Volume per atom and band gap of crystals that contain magnesium

Listed below are 9 crystals that contain magnesium with their volume per atom and band gap, as calculated with rev-vdW-DF2 in VASP.

```json
[
  {"crystal": "MgCl2", "structure": "Pmma", "volume per atom (Å³)": 22.7, "band gap (eV)": 4.243},
  {"crystal": "Ca2MgS3", "structure": "Immm", "volume per atom (Å³)": 21.1, "band gap (eV)": 2.546},
  {"crystal": "Mg3ZnI8", "structure": "P-3m1", "volume per atom (Å³)": 33.6, "band gap (eV)": 2.102},
  {"crystal": "MgGe3O4", "structure": "I4mm", "volume per atom (Å³)": 14.5, "band gap (eV)": 1.824},
  {"crystal": "MgPbS2", "structure": "P3m1", "volume per atom (Å³)": 28.1, "band gap (eV)": 1.096},
  {"crystal": "Li2MgHgF6", "structure": "P4/mmm", "volume per atom (Å³)": 15.7, "band gap (eV)": 0.173},
  {"crystal": "MgGe2SnS5", "structure": "P3m1", "volume per atom (Å³)": 21.0, "band gap (eV)": 0.146},
  {"crystal": "MgGe2", "structure": "rutile", "volume per atom (Å³)": 25.3, "band gap (eV)": 0.000},
  {"crystal": "MgNiN2Cl2", "structure": "Amm2", "volume per atom (Å³)": 15.7, "band gap (eV)": 0.000}
]
```

No clear relation between the band gap and the volume per atom appeared in this table. The volume per atom ranged from 14.5 Å³ for MgGe3O4 to 33.6 Å³ for Mg3ZnI8.